With PBE in CP2K, the band gap and mean nearest-neighbour distance were calculated for 19 crystals of space group C2. The results are listed in the table. The mean atomic mass is fixed by the formula. It is not obtained from the calculations.

```
crystal     band gap (eV)  mean atomic mass (u)  mean nearest-neighbour distance (Å)
Pb6Te3Se2S          0.450                151.33                                 3.07
TaWSi2Ge2           0.000                 94.37                                 2.57
Cu3Pd7              0.000                 93.56                                 2.69
In4SbAsP2           0.000                 89.74                                 2.65
Ga3In4As7           0.000                 85.21                                 2.56
Zn2Ge2As3P          0.168                 66.47                                 2.43
Si5Ge6Pb            0.346                 65.28                                 2.45
TaNbAg2O6           1.545                 58.56                                 2.00
TiMoSi2Ge2          0.000                 57.54                                 2.57
ZrSi5Ge6            0.364                 55.62                                 2.45
ZrHfO4              4.644                 55.62                                 1.95
MgGa2Se2S2          2.009                 55.12                                 2.38
MgZnCd4O6           0.179                 52.94                                 2.08
TiNiSi2Ge2          0.000                 51.33                                 2.53
Ge3Sn3N8            0.385                 49.01                                 1.92
Nb2ZnCdO7           3.195                 43.24                                 1.92
Ti3GeO8             3.483                 28.69                                 1.79
Ti2SiO6             3.555                 24.42                                 1.72
Si3C2O10            5.735                 17.88                                 1.49
```

Of all entries, the mean nearest-neighbour distance of Pb6Te3Se2S is largest (3.07 Å). That of Si3C2O10 is smallest (1.49 Å). A tendency is seen between mean nearest-neighbour distance and mean atomic mass. Where the mean nearest-neighbour distance is larger, the mean atomic mass is mostly higher too. One exception is TiNiSi2Ge2 compared with TaNbAg2O6: TiNiSi2Ge2 has the larger mean nearest-neighbour distance of the two (2.53 Å against 2.00 Å), yet its mean atomic mass is lower (51.33 u against 58.56 u).

Band gaps calculated with PBE are usually smaller than measured ones. Calculations of this kind do not show whether all of these crystals can be made. Some of them exist only on paper.